### Calculated formation energy, heat capacity at 300 K, volume per atom and transverse speed of sound of crystals that contain iron

In a series of VASP 6.6.1 calculations with PBEsol, the formation energy, heat capacity at 300 K, volume per atom and transverse speed of sound were determined for 17 crystals that contain iron, and the table summarizes the outcome.

\begin{tabular}{lrrrr}
\hline
crystal & formation energy (eV/atom) & isobaric heat capacity at 300 K (J/(K·mol of atoms)) & volume per atom (Å³) & transverse speed of sound (km/s) \\
\hline
Mg2FeH6 (Fm-3m) & -0.38 & 12.0 & 7.07 & 4.753 \\
FeP2 (Pnnm) & -0.68 & 20.1 & 12.30 & 5.594 \\
FeS2 (Pa-3) & -0.71 & 20.3 & 12.61 & 5.369 \\
FeSi (P2\_13) & -0.64 & 20.7 & 10.70 & 4.787 \\
FeAsS (P2\_1/c) & -0.60 & 21.3 & 13.88 & 4.479 \\
VAlFe2 (Heusler) & -0.48 & 21.7 & 11.21 & 4.580 \\
HfFeSi (Pnma) & -0.86 & 22.5 & 14.11 & 3.183 \\
TiFe (CsCl type) & -0.48 & 22.7 & 12.35 & 3.824 \\
Nb4Fe4SbAs3 (P-43m) & -0.53 & 22.8 & 15.45 & 3.411 \\
VFeSb (half-Heusler) & -0.27 & 22.8 & 15.61 & 2.814 \\
Ti4Fe3Re (Im-3m) & -0.43 & 23.0 & 13.05 & 3.480 \\
NbFeSb (half-Heusler) & -0.42 & 23.0 & 17.02 & 3.148 \\
NbFeBi (half-Heusler) & -0.02 & 23.5 & 18.06 & 2.380 \\
Ti4FeRe3 (Im-3m) & -0.40 & 23.5 & 14.19 & 2.901 \\
NaFeAs (P4/nmm) & -0.30 & 23.6 & 17.06 & 2.639 \\
SrFe2As2 (I4/mmm) & -0.60 & 23.7 & 17.39 & 2.708 \\
SrCaFe4As4 (Cmmm) & -0.59 & 23.7 & 16.47 & 3.018 \\
\hline
\end{tabular}

The heat capacity at 300 K and the transverse speed of sound broadly move in opposite directions, so that crystals whose heat capacity at 300 K is higher usually have a lower transverse speed of sound. Not all crystals follow the trend, as SrCaFe4As4 and NbFeBi show. The heat capacity at 300 K is higher for SrCaFe4As4 (23.7 J/(K·mol of atoms) versus 23.5 J/(K·mol of atoms)), but the transverse speed of sound of SrCaFe4As4, 3.018 km/s, is higher than that of NbFeBi, 2.380 km/s.